## Crystals of space group P6_3/mmc: longitudinal speed of sound, elastic constant C44 and band gap

Below are 17 crystals of space group P6_3/mmc with their longitudinal speed of sound, elastic constant C44 and band gap. The values come from PBEsol calculations in Quantum ESPRESSO.

```
crystal	longitudinal speed of sound (km/s)	C44 (GPa)	band gap (eV)
NiRu2	6.46	111.81	0.00
KO	4.59	19.50	2.28
NaAuSe	2.79	8.21	0.00
LaAl3C3	8.20	127.60	0.00
ScOs2	4.89	69.18	0.00
Ti2SiN	8.71	166.03	0.00
NaNbSe2	4.68	37.05	0.47
Ag	3.96	27.20	0.00
NaAuTe	2.70	6.13	0.00
Li3N	8.78	43.89	1.21
Au	3.33	20.18	0.00
GaInO3	6.59	92.36	1.52
Nb2AsC	7.04	183.50	0.00
LiTaSe2	4.24	47.89	0.63
BaAuSb	3.30	25.16	0.00
BaNa2	2.70	5.68	0.00
Li3P	7.67	25.54	0.60
```

The elastic constant C44 and the longitudinal speed of sound tend to rise together. Compare NiRu2 with Li3N: the elastic constant C44 is 111.81 GPa and 43.89 GPa respectively, so NiRu2 has the higher elastic constant C44, yet its longitudinal speed of sound is lower (6.46 km/s against 8.78 km/s).

ScOs2 and Li3P are a further exception. ScOs2 has the higher elastic constant C44 (69.18 GPa against 25.54 GPa), yet its longitudinal speed of sound of 4.89 km/s is lower than that of Li3P, which is 7.67 km/s. Of all the entries, Nb2AsC has the highest elastic constant C44, at 183.50 GPa. The lowest is that of BaNa2, at 5.68 GPa. With PBEsol, calculated band gaps tend to come out smaller than those measured.